We list below the distance to the site's neighbours and change in volume per atom of 14 point defects in crystals that contain aluminium. None of these numbers is measured: all come from SevenNet-l3i5+D3(BJ) calculations run in SevenNet.

```json
[
  {"crystal": "Al2Ga2P3N", "crystal structure": "Pm", "defect": "16.7% S", "mean distance to neighbours (Å)": 2.38, "change in volume (%)": 0.32},
  {"crystal": "TaAlFe2", "crystal structure": "Heusler", "defect": "Au-doped, cell of 32 atoms", "mean distance to neighbours (Å)": 2.65, "change in volume (%)": 1.84},
  {"crystal": "Al5As4P", "crystal structure": "I-4m2", "defect": "Pb-doped, cell of 50 atoms", "mean distance to neighbours (Å)": 2.74, "change in volume (%)": 1.64},
  {"crystal": "La2YAlO6", "crystal structure": "R-3", "defect": "Lu-doped, cell of 40 atoms", "mean distance to neighbours (Å)": 2.17, "change in volume (%)": -0.85},
  {"crystal": "Al3InB2N6", "crystal structure": "P1", "defect": "5.56% O", "mean distance to neighbours (Å)": 1.63, "change in volume (%)": 0.72},
  {"crystal": "ScAlO3", "crystal structure": "R32", "defect": "8.33% F", "mean distance to neighbours (Å)": 2.04, "change in volume (%)": 1.34},
  {"crystal": "AlBN2", "crystal structure": "Cm", "defect": "Mg-doped, cell of 36 atoms", "mean distance to neighbours (Å)": 2.01, "change in volume (%)": 0.16},
  {"crystal": "Al2PN", "crystal structure": "Cm", "defect": "C-doped, cell of 36 atoms", "mean distance to neighbours (Å)": 2.02, "change in volume (%)": -3.11},
  {"crystal": "BaAl2Si2O8", "crystal structure": "P-3", "defect": "Sn-doped, cell of 39 atoms", "mean distance to neighbours (Å)": 1.94, "change in volume (%)": 2.92},
  {"crystal": "Al2Ga2Se3S", "crystal structure": "P3m1", "defect": "Cl-doped, cell of 48 atoms", "mean distance to neighbours (Å)": 2.56, "change in volume (%)": 0.09},
  {"crystal": "Al2AsP", "crystal structure": "R3m", "defect": "Ge-doped, −1% biaxial strain in the (0001) plane, cell of 28 atoms", "mean distance to neighbours (Å)": 2.42, "change in volume (%)": 0.10},
  {"crystal": "AlClO", "crystal structure": "Pmmn", "defect": "F-doped, cell of 24 atoms", "mean distance to neighbours (Å)": 2.20, "change in volume (%)": 1.96},
  {"crystal": "Al4AsP3", "crystal structure": "Amm2", "defect": "S-doped, cell of 48 atoms", "mean distance to neighbours (Å)": 2.42, "change in volume (%)": 0.13},
  {"crystal": "Al4TeSe2S", "crystal structure": "P3m1", "defect": "Br-doped, cell of 32 atoms", "mean distance to neighbours (Å)": 2.59, "change in volume (%)": -0.22}
]
```

Of all the crystals in the table, Pb-doped Al5As4P has the largest distance to the site's neighbours, 2.74 Å, and Al3InB2N6 with 5.56% O the smallest, 1.63 Å. In this table, the change in volume per atom and the distance to the site's neighbours show no clear relation to each other.